**Crystals that contain tin and their mean nearest-neighbour distance and density**

This update covers 12 crystals that contain tin, with the mean nearest-neighbour distance and density of each calculated with PBE in GPAW 26.7.0.

```
crystal,structure,mean nearest-neighbour distance (Å),density (g/cm³)
Cu2PdSn,P-6m2,2.527,8.395
Zn3Ag3Sn2,Pmm2,2.827,8.101
ZrSnTe,P4/nmm,3.014,7.614
SnPb2Se3,I4/mmm,3.049,7.305
HfSiGeSnO8,Imm2,1.888,6.741
PbSnS2,P4/mmm,2.960,6.232
Ge5Sn,Imm2,2.524,5.161
TiSn,WC type,2.775,4.735
SnF2,P4_12_12,2.112,4.399
Si3Ge4Sn,Amm2,2.457,4.288
SnO2,Fd-3m,1.925,2.850
SnSiO4,R-3m,1.701,2.549
```

As a rough rule here, the higher the density, the larger the mean nearest-neighbour distance. Cu2PdSn and SnPb2Se3 go against this. The density of Cu2PdSn is higher (8.395 g/cm³ versus 7.305 g/cm³), but its mean nearest-neighbour distance, 2.527 Å, is smaller than the 3.049 Å of SnPb2Se3. The mean nearest-neighbour distance ranges from 1.701 Å for SnSiO4 up to 3.049 Å for SnPb2Se3.